### Density, minimum direct gap and volume per atom, crystals that contain zirconium

Calculated density, minimum direct gap and volume per atom for 11 crystals that contain zirconium. Method MS2, program GPAW. Note on mean atomic mass: derived from the formula only.

| crystal | structure | density (g/cm³) | minimum direct gap (eV) | mean atomic mass (u) | volume per atom (Å³) |
|---|---|---|---|---|---|
| ZrHfSe4 | I-4m2 | 6.1 | 0.53 | 98 | 26.353 |
| ZrSiO4 | F-43m | 2.2 | 5.24 | 31 | 23.419 |
| ZrGaAu | half-Heusler | 9.8 | 0.68 | 119 | 20.208 |
| ZrNiSn | half-Heusler | 8.0 | 0.96 | 90 | 18.702 |
| ZrRhAs | half-Heusler | 8.1 | 1.45 | 90 | 18.479 |
| LiZrAlPd | F-43m | 6.1 | 1.07 | 58 | 15.816 |
| ZrMnIrGe | F-43m | 11.6 | 1.01 | 103 | 14.711 |
| PbZrO3 | cubic perovskite | 8.1 | 2.40 | 69 | 14.248 |
| ZrO2 | P4_2/nmc | 6.1 | 4.56 | 41 | 11.135 |
| ZrO2 | fluorite | 6.3 | 4.16 | 41 | 10.882 |
| ZrGeO4 | P-4m2 | 6.0 | 1.34 | 38 | 10.560 |

In most rows a larger minimum direct gap goes with a lower mean atomic mass. Counterexample: minimum direct gap of ZrRhAs is larger than that of LiZrAlPd (1.45 eV, 1.07 eV), yet the mean atomic mass of ZrRhAs is higher (90 u, 58 u). PbZrO3 and ZrGeO4 also go against the trend: PbZrO3 has the larger minimum direct gap (2.40 eV vs. 1.34 eV), but its mean atomic mass is higher (69 u vs. 38 u). The largest minimum direct gap belongs to ZrSiO4 (5.24 eV) and the smallest to ZrHfSe4 (0.53 eV).